### Computed formation energy, elastic constant C11 and elastic constant C13 for a set of crystals of two elements

We calculate the formation energy, elastic constant C11 and elastic constant C13 of 12 crystals of two elements with PBE, using the unnamed code, and collect the results in the table below.

| crystal | formation energy (eV/atom) | C11 (GPa) | C13 (GPa) |
|---|---|---|---|
| Ag2F (CdI2 type) | -0.696 | 92.68 | 70.3 |
| Li2F (CdI2 type) | -1.866 | 73.73 | -0.2 |
| SiGe (wurtzite) | 0.040 | 157.29 | 23.6 |
| Ga6As (R-3m) | 0.008 | 79.62 | 25.5 |
| Ta2C (P-31m) | -0.612 | 448.43 | 169.3 |
| Ge3Sb4 (P6_3/m) | 0.245 | 33.49 | 22.2 |
| RhRu3 (P-6m2) | -0.002 | 536.31 | 162.7 |
| Sn3Sb4 (P6_3/m) | 0.182 | 17.89 | 10.3 |
| WSn2 (P6_422) | 0.520 | 214.59 | 91.2 |
| FePd (R-3m) | 0.021 | 255.61 | 106.8 |
| Ta2N (P-31m) | -0.906 | 471.70 | 197.5 |
| Si5Sn (P3m1) | 0.111 | 140.58 | 34.1 |

Of all entries, RhRu3 shows the highest elastic constant C11 (536.31 GPa) and Sn3Sb4 the lowest (17.89 GPa). Sort the table by elastic constant C11, and the elastic constant C13 mostly increases along with it. SiGe does not fit this tendency: its elastic constant C11 is higher than that of Ag2F (157.29 GPa against 92.68 GPa), yet its elastic constant C13 is lower, 23.6 GPa against 70.3 GPa.